# Table of Debye temperature and elastic constant C11: crystals of space group R-3 that contain germanium

Below are 8 crystals of space group R-3 that contain germanium. Their Debye temperature and elastic constant C11 come from PET-OMAD-S calculations run in UPET.

| crystal | elastic Debye temperature (K) | C11 (GPa) |
|---|---|---|
| MgGeO3 | 680.6 | 347.6 |
| Li2WGeO6 | 623.4 | 272.9 |
| CaMgGe2O6 | 570.7 | 283.3 |
| ZnGeO3 | 457.0 | 349.1 |
| CdGeO3 | 415.0 | 297.6 |
| MgGeS3 | 385.0 | 131.8 |
| Ge | 301.3 | 111.3 |
| MgGeSe3 | 249.5 | 103.3 |

In most cases a crystal whose Debye temperature is higher than another's also has an elastic constant C11 that is higher. Li2WGeO6 and ZnGeO3 go the other way. Although the Debye temperature of Li2WGeO6 is higher (623.4 K versus 457.0 K), its elastic constant C11 of 272.9 GPa is lower than the 349.1 GPa found for ZnGeO3.

The highest Debye temperature in the set belongs to MgGeO3 at 680.6 K, the lowest to MgGeSe3 at 249.5 K. Taking only the 5 crystals that contain oxygen, the mean Debye temperature comes to 549.3 K, against 311.9 K for the remaining ones.